### Crystals that contain bismuth: densities of states near the Fermi level

The following table contains calculated densities of states near the Fermi level for 14 crystals that contain bismuth. The calculations used PBEsol as implemented in FLEUR MaX-R8.1. These calculations used structures relaxed in advance with r2SCAN. The mean atomic mass given in the table derives from the formula alone.

| crystal | mean atomic mass (u) | DOS within 0.2 eV of the Fermi level (states/eV per atom) |
|---|---|---|
| RuBiO3 (cubic perovskite) | 72 | 0.746 |
| BiO2 (P4_2/mnm) | 80 | 0.380 |
| Al2InBiAs2 (P3m1) | 88 | 0.164 |
| Bi2O3 (P4_2/mcm) | 93 | 0.059 |
| Bi2TeO2 (I4/mmm) | 116 | 0.053 |
| Ni3Sn2Bi2 (C2/m) | 119 | 0.465 |
| In3Ag3Bi2 (Pm) | 136 | 0.390 |
| Sn3Bi (I-42d) | 141 | 0.513 |
| MnPtBi (P4_2/mmc) | 153 | 0.506 |
| BaPd2Bi2 (P4/mmm) | 154 | 0.528 |
| PdBi (CsCl type) | 158 | 0.395 |
| CuAu2Bi (Heusler) | 167 | 0.497 |
| LaBi (rock salt) | 174 | 0.147 |
| WBi2 (I4/mcm) | 201 | 0.678 |

The density of states near the Fermi level does not vary in any consistent way with the mean atomic mass among these crystals.